Table of density and maximum zone-centre phonon frequency without LO shift for crystals that contain iodine

This entry records density and maximum zone-centre phonon frequency without LO shift of 10 crystals that contain iodine. The values were calculated with r2SCAN+D3(BJ), using VASP.

<table>
<tr><th>crystal</th><th>density (g/cm³)</th><th>max. phonon at Γ, no LO shift (cm⁻¹)</th></tr>
<tr><td>SiI4 (P-43m)</td><td>3.92</td><td>386</td></tr>
<tr><td>SiI3 (C2/m)</td><td>4.03</td><td>500</td></tr>
<tr><td>SbI3 (P6_3)</td><td>4.79</td><td>176</td></tr>
<tr><td>AsI3 (R-3)</td><td>4.90</td><td>206</td></tr>
<tr><td>SnH9C3I (P2_1/m)</td><td>2.61</td><td>3152</td></tr>
<tr><td>AgI (rock salt)</td><td>6.98</td><td>66</td></tr>
<tr><td>GeI4 (P-43m)</td><td>4.26</td><td>249</td></tr>
<tr><td>MgI2 (CdI2 type)</td><td>4.50</td><td>265</td></tr>
<tr><td>PI3 (P6_3)</td><td>4.24</td><td>304</td></tr>
<tr><td>ZrI4 (P-43m)</td><td>4.17</td><td>250</td></tr>
</table>

At the top of the range in density stood AgI with 6.98 g/cm³, and at the bottom SnH9C3I with 2.61 g/cm³. Where the maximum zone-centre phonon frequency without LO shift was higher, the density was mostly lower. SiI3 and SiI4 did not fit the tendency. SiI3 had the higher maximum zone-centre phonon frequency without LO shift, 500 cm⁻¹ against 386 cm⁻¹, and still the higher density, 4.03 g/cm³ against 3.92 g/cm³.